I ran PBE+D3(BJ) calculations in CP2K for 14 crystals of space group Cmmm and collected their density, band gap and volume per atom in the table below.

| crystal | density (g/cm³) | band gap (eV) | volume per atom (Å³) |
|---|---|---|---|
| SiGeO4 | 5.198 | 2.64 | 8.8 |
| SnSiO4 | 5.747 | 1.70 | 10.2 |
| SiTeO4 | 5.381 | 0.44 | 11.3 |
| SiSn3O8 | 6.255 | 0.74 | 11.3 |
| SnTeO4 | 6.193 | 0.51 | 13.9 |
| K2BiSbF12 | 3.688 | 2.81 | 17.9 |
| AuBiF4 | 6.853 | 0.43 | 19.5 |
| Ag2AuSn3 | 9.819 | 0.00 | 21.7 |
| AuBiCl4 | 5.280 | 0.80 | 28.7 |
| LaSn2 | 7.224 | 0.00 | 28.8 |
| LaBi2 | 9.753 | 0.00 | 31.6 |
| Te | 6.673 | 0.00 | 31.8 |
| AuBiBr4 | 6.154 | 0.44 | 32.6 |
| Sr4BiSb | 5.028 | 0.00 | 37.5 |

I see a tendency for the band gap to run against the volume per atom: where the volume per atom is larger, the band gap is mostly smaller. An example against the trend: AuBiBr4 has a larger volume per atom than Ag2AuSn3, 32.6 Å³ compared with 21.7 Å³, and still a larger band gap, 0.44 eV compared with 0.00 eV. I split the table into the 5 crystals that contain oxygen and the remainder. The mean volume per atom is 11.1 Å³ in the first group and 27.8 Å³ in the second.